For this exercise we took 8 point defects in crystals that contain bismuth and calculated their maximum gap near the Fermi level and change in volume per atom with r2SCAN+rVV10, using the unnamed plane-wave code. The results are in the table.

```
crystal      crystal structure                      defect  max. gap near the Fermi level (eV)  change in volume (%)
Bi2SeO2                 I4/mmm  Ta-doped, cell of 25 atoms                                 1.3                  3.87
BiFeO3                     R3c  Sb-doped, cell of 40 atoms                                 1.4                  2.24
BaBBiS4                    P-1  In-doped, cell of 42 atoms                                 1.8                  1.65
Hg3Bi2S2Cl8               C2/m                      25% Pb                                 3.0                 −0.32
GeBi2Te4                  R-3m                    7.14% Hg                                 0.9                 −0.34
AgBiAsI                    R3m                     14.3% S                                 0.4                 −1.06
Bi2TeO2                 I4/mmm  Se-doped, cell of 25 atoms                                 0.3                 −1.57
BaBiO3                    C2/m                    12.5% As                                 0.4                 −2.67
```

Of all the crystals, Hg3Bi2S2Cl8 with 25% Pb had the largest maximum gap near the Fermi level (3.0 eV), while Se-doped Bi2TeO2 had the smallest (0.3 eV). As a rule, a larger maximum gap near the Fermi level went along with a larger change in volume per atom in this table. The rule was a tendency, and it had exceptions. The trend breaks for Hg3Bi2S2Cl8 with 25% Pb and Ta-doped Bi2SeO2. Although the maximum gap near the Fermi level of Hg3Bi2S2Cl8 with 25% Pb is larger (3.0 eV, compared with 1.3 eV for Ta-doped Bi2SeO2), the change in volume per atom of Hg3Bi2S2Cl8 with 25% Pb is smaller (−0.32 %, compared with 3.87 %).